### Table of mean nearest-neighbour distance and Debye temperature for crystals that contain selenium

We ran PET-MAD-S 1.6+D3(BJ) calculations in UPET for 9 crystals that contain selenium, and the table gives their mean nearest-neighbour distance and Debye temperature.

```
crystal      structure  mean nearest-neighbour distance (Å)  elastic Debye temperature (K)
Ca4SeS3          Pm-3m                                 2.86                          422.9
Hg3SeS2             R3                                 2.57                          140.8
Hg2SeS           P-4m2                                 2.59                          140.7
Cd3HgSe2S2        Pmm2                                 2.57                          171.3
InAgTeSe    I2_12_12_1                                 2.67                          157.7
Mg2Zn3SeS4         R3m                                 2.36                          326.9
Cd10TeSe8S        C222                                 2.62                          175.8
MgZnSe2          P-6m2                                 2.51                          252.4
Sb4TeSe5            Cm                                 2.84                          203.8
```

The Debye temperatures do not follow the mean nearest-neighbour distances in any recognisable pattern. Ca4SeS3 tops the table in mean nearest-neighbour distance with 2.86 Å, while Mg2Zn3SeS4 comes last with 2.36 Å.